### Computed values of elastic constant C12 and refractive index, crystals that contain tin

For 8 crystals that contain tin, we calculated the elastic constant C12 and refractive index with PBE, using Quantum ESPRESSO 7.5. The results are collected in the following table.

```
crystal            C12 (GPa)  long-wavelength refractive index
KAgSnF6 (F-43m)         24.0                              1.52
CsRbSnCl6 (F-43m)        6.8                              1.66
SnO2 (Fd-3m)            71.4                              1.67
CsRbSnBr6 (F-43m)        6.2                              1.81
SnO2 (P3_121)           11.6                              1.90
Mg2SiSnN4 (I-4)         95.2                              2.29
Si5SnC6 (P3m1)          95.7                              2.75
Si5SnC6 (P31m)          98.4                              2.76
```

On the whole, a higher refractive index tends to come with a higher elastic constant C12. CsRbSnBr6 and KAgSnF6 go against this tendency. With a refractive index of 1.81, CsRbSnBr6 is above KAgSnF6 (1.52), while the elastic constant C12 of CsRbSnBr6, 6.2 GPa, is lower than that of KAgSnF6, 24.0 GPa.

Si5SnC6 (P31m) has the highest elastic constant C12 of all entries (98.4 GPa), while CsRbSnBr6 has the lowest (6.2 GPa). If you take only the 3 crystals that contain silicon, the mean elastic constant C12 is 96.4 GPa, compared with 24.0 GPa for the rest. Whether all of these crystals can be made is not something these calculations answer. A few of them are known only on paper.